## Band gap and effective electron mass across crystals of four elements

This section reports the band gap and effective electron mass of 7 crystals of four elements. The values were computed at the r2SCAN level using VASP. Before these calculations, all structures were relaxed with PBEsol. The mean atomic mass is determined by the formula and does not depend on the calculations.

```
crystal     structure  mean atomic mass (u)  band gap (eV)  electron mass (mₑ)
LiZr2SbO6        C2/m                  40.7           2.76                0.80
HfTi2Pb3O9     P4/mmm                  69.3           1.96                0.77
MgScGaO4          R3m                  29.0           3.87                0.44
ZnCdSn2O4        Pmm2                  59.9           1.44                0.43
Sc5Al2InN8      I-4m2                  31.6           2.87                0.36
K2LiBiCl6      P4/mmm                  50.7           1.88                0.22
MgInSe2I         P2/m                  84.8           1.02                0.17
```

The band gap ranges from 1.02 eV for MgInSe2I to 3.87 eV for MgScGaO4. The table shows a tendency for the band gap to decrease as the mean atomic mass increases. HfTi2Pb3O9 and ZnCdSn2O4 run against this tendency. HfTi2Pb3O9 has the higher mean atomic mass (69.3 u against 59.9 u), yet its band gap is larger (1.96 eV against 1.44 eV).